### Volume per atom, Fermi velocity and density of states near the Fermi level in crystals of space group P-6m2

None of the numbers in this table were measured. They are the volume per atom, Fermi velocity and density of states near the Fermi level of 15 crystals of space group P-6m2, computed with optB88-vdW in SIESTA 5.4.2.

| crystal | volume per atom (Å³) | mean Fermi velocity (×10⁵ m/s) | DOS within 0.2 eV of the Fermi level (states/eV per atom) |
|---|---|---|---|
| Fe2GeP | 12.9 | 2.0 | 1.013 |
| ZnSnN2 | 15.6 | 2.6 | 0.300 |
| TaNbC2 | 11.7 | 3.4 | 0.845 |
| ZrNbN2 | 11.5 | 4.1 | 0.389 |
| BaAlSi | 28.0 | 4.4 | 0.544 |
| ZnSiN2 | 11.9 | 4.7 | 0.280 |
| Co2GeP | 13.0 | 4.8 | 0.628 |
| TaWN2 | 10.7 | 5.2 | 0.435 |
| Ni2GeP | 13.5 | 5.3 | 0.535 |
| SrAlSi | 25.1 | 5.8 | 0.413 |
| HfTaC2 | 14.0 | 6.1 | 0.286 |
| BeSiP2 | 17.1 | 6.2 | 0.481 |
| BeSiAs2 | 18.8 | 6.3 | 0.514 |
| Al3Ag | 17.2 | 10.6 | 0.329 |
| MgPb3 | 30.2 | 10.8 | 0.482 |

There is no evident pattern connecting the density of states near the Fermi level with the Fermi velocity among these crystals. Of the crystals in the table, 3 contain germanium. Their mean density of states near the Fermi level is 0.725 states/eV per atom, against 0.442 states/eV per atom for the others. No crystal here exceeds Fe2GeP in density of states near the Fermi level, which reaches 1.013 states/eV per atom, and none falls below ZnSiN2, at 0.280 states/eV per atom. Although BeSiP2 and MgPb3 share almost the same density of states near the Fermi level, 0.481 states/eV per atom and 0.482 states/eV per atom, the Fermi velocity of BeSiP2 is 6.2 ×10⁵ m/s and that of MgPb3 is 10.8 ×10⁵ m/s.